The defect formation energy and maximum shift of a host atom listed here for 7 point defects in crystals that contain bismuth are calculated values. We obtained them with PBE in the unnamed plane-wave code.

| crystal | crystal structure | defect | defect formation energy (eV) | max. shift of a host atom (Å) |
|---|---|---|---|---|
| Al2BiAs | P3m1 | As-on-Al antisite (next to 1 As and 3 Bi), cell of 36 atoms | 1.06 | 0.20 |
| NaTi2BiO6 | R3 | Na-on-Ti antisite (6-fold site), cell of 30 atoms | 8.70 | 0.55 |
| Ba2TaBiO6 | Pmm2 | H interstitial, cell of 31 atoms | 1.45 | 0.66 |
| Na6BiSb | P-6m2 | Na interstitial, cell of 25 atoms | 0.56 | 1.44 |
| Al5BiSb4 | I-4m2 | Bi interstitial, cell of 51 atoms | 2.97 | 2.12 |
| Bi3SbTe6 | – | Bi vacancy (site 1 of 3), sheet, cell of 19 atoms | 1.94 | 2.14 |
| BaPd2BiSb | Pmm2 | Bi interstitial, cell of 31 atoms | 1.95 | 2.56 |

The Na-on-Ti antisite in NaTi2BiO6 has the highest defect formation energy in the table, at 8.70 eV. The lowest defect formation energy belongs to the Na interstitial in Na6BiSb, at 0.56 eV. Sorting by defect formation energy does not put the crystals in any recognisable order of maximum shift of a host atom.

The defects are neutral. Their energies are given for atoms exchanged with the pure elements.